Computed band gaps across crystals of space group C2/m

The band gaps of 18 crystals of space group C2/m were computed in VASP 6.6.1 at the HSE03 level and are listed here. The geometries used here were relaxed with PBEsol in an earlier step. The mean atomic mass column is derived from each formula rather than computed.

```
crystal      mean atomic mass (u)  band gap (eV)
Ti4Cr3N7                    31.82          0.000
KSc2CuO4                    32.07          3.930
NaCu3S2                     46.29          1.144
KCu3S2                      48.98          1.381
La2Ta2O9                    60.29          0.000
YScSi2O7                    27.46          6.373
Sc9AlIn2N12                 34.55          1.487
SrCaMg4Sb4                  71.20          1.258
VPO5                        23.13          3.038
YGaInSb3                   106.45          0.000
Sc2Ti2O7                    27.06          5.094
CuH4Cl2O2                   18.94          2.780
Sb4Te3Se3                  110.68          0.000
YGaInN3                     52.58          1.490
AlFeBi2O6                   59.68          0.000
Y2Sc2InN5                   45.26          1.555
Zr4Cr3N7                    44.21          0.000
La2Nb2O9                    46.74          0.000
```

Ti4Cr3N7 and KSc2CuO4 match closely in mean atomic mass (31.82 u, 32.07 u) yet not in band gap (0.000 eV, 3.930 eV). Where the mean atomic mass is higher, the band gap is usually smaller. The tendency fails for YGaInN3 and Ti4Cr3N7. Although YGaInN3 has the higher mean atomic mass, 52.58 u against 31.82 u, its band gap of 1.490 eV is larger than the 0.000 eV of Ti4Cr3N7.